Listed here are 8 films that contain molybdenum together with their work function and density of states near the Fermi level, each value having been calculated at the PBE level in VASP. The atomic positions and cell shapes had been optimized beforehand with PBEsol.

```
crystal         crystal structure                     film  work function (eV)  DOS within 0.2 eV of the Fermi level (states/eV per atom)
MoP(11-20)                WC type                   11.2 Å                4.55                                                       0.72
TiMoN(110)                 I4_1md                    4.4 Å                3.63                                                       1.02
Mo3Sn(0001)              P6_3/mmc                    7.0 Å                4.48                                                       0.63
TiMoC2(11-20)               P-6m2                    7.1 Å                3.98                                                       0.55
WMoN2(11-20)                P-6m2                    8.5 Å                4.38                                                       0.52
Ag2Mo9(111)                     –  10 Å, Ag at the surface                4.12                                                       0.91
W2MoSi5Ge(100)                  –  12 Å, Ge at the surface                4.58                                                       0.36
W2MoSi6(100)                 C2/m                    5.9 Å                4.92                                                       0.47
```

A larger work function is usually accompanied by a lower density of states near the Fermi level in this table. An exception is MoP(11-20) compared with TiMoC2(11-20). Its work function is larger: 4.55 eV versus 3.98 eV. Its density of states near the Fermi level is higher: 0.72 states/eV per atom versus 0.55 states/eV per atom. Although the work function of MoP(11-20) (4.55 eV) is close to that of W2MoSi5Ge(100) (4.58 eV), the two differ markedly in density of states near the Fermi level, with 0.72 states/eV per atom and 0.36 states/eV per atom.